Density and mean nearest-neighbour distance of crystals that contain selenium

What follows are the calculated density and mean nearest-neighbour distance of 6 crystals that contain selenium. The method was MACE-MPA-0, and the program was MACE 0.3.16. The mean atomic mass comes from the formula alone, not from the calculations.

```
crystal    structure  density (g/cm³)  mean nearest-neighbour distance (Å)  mean atomic mass (u)
Pt3Bi2Se2      I2_13             11.8                                 2.57                   166
Ge2PbSe3        Immm              6.5                                 2.84                    98
Cd4Se3S           Cm              5.1                                 2.64                    90
Sn4SeS3         Cmmm              5.2                                 2.94                    81
Mg6Te5Se        Cmmm              4.6                                 2.89                    72
ZnBeTeSe          P1              5.0                                 2.39                    70
```

The density is highest for Pt3Bi2Se2 (11.8 g/cm³) and lowest for Mg6Te5Se (4.6 g/cm³). As a rule, the density is higher where the mean atomic mass is higher. Cd4Se3S and Sn4SeS3 go against this tendency. Cd4Se3S has the higher mean atomic mass, 90 u against 81 u. Yet its density is lower, 5.1 g/cm³ against 5.2 g/cm³.